### Maximum zone-centre phonon frequency without LO shift, minimum optical phonon frequency and density of crystals that contain selenium

UPET 0.3.1 calculations with PET-OMAD-S give the maximum zone-centre phonon frequency without LO shift, minimum optical phonon frequency and density of the 11 crystals that contain selenium listed here. The mean atomic mass is not a calculated result but follows from the formula.

```
crystal     structure  max. phonon at Γ, no LO shift (cm⁻¹)  min. optical phonon at Γ (cm⁻¹)  mean atomic mass (u)  density (g/cm³)
Mg5SeS4           R3m                                393.75                            38.13                    33              2.4
SrLi4Se2I2     P4/mmm                                408.67                            22.93                    59              3.6
CaCrSe4      I4_1/amd                                406.73                           −26.71                    68              4.2
RuSe2            Pa-3                                271.23                           131.41                    86              8.3
TeSe3          P4/mmm                                145.82                            64.53                    91              6.3
WMoSe6           P4mm                                358.68                           −65.10                    94              4.9
In4Te2SeS          Cm                                283.63                           −34.86                   103              6.1
WSe3              P-1                                285.48                            30.26                   105              7.9
Cd2Hg6SeS7         Cm                                285.06                            15.08                   108              7.0
CdPbSe2         P-4m2                                161.12                            33.59                   119              6.0
Pb3Te2Se       I4/mmm                                111.53                           −30.84                   159              8.3
```

Extremes of maximum zone-centre phonon frequency without LO shift: SrLi4Se2I2 at 408.67 cm⁻¹ and Pb3Te2Se at 111.53 cm⁻¹. A higher maximum zone-centre phonon frequency without LO shift tends to go with a lower density. An exception is WSe3: its maximum zone-centre phonon frequency without LO shift is higher than that of CdPbSe2 (285.48 cm⁻¹ against 161.12 cm⁻¹), yet its density is higher (7.9 g/cm³ against 6.0 g/cm³). Likewise, the higher maximum zone-centre phonon frequency without LO shift of RuSe2 relative to TeSe3 (271.23 cm⁻¹ vs. 145.82 cm⁻¹) coincides with a higher density (8.3 g/cm³ vs. 6.3 g/cm³). The 3 crystals that contain tellurium have a mean maximum zone-centre phonon frequency without LO shift of 180.33 cm⁻¹, against 321.34 cm⁻¹ for the rest.

Where the phonon table shows a negative frequency, the mode is imaginary and the structure is unstable in this form. These calculations leave open whether all crystals can be made, and some are known only on paper.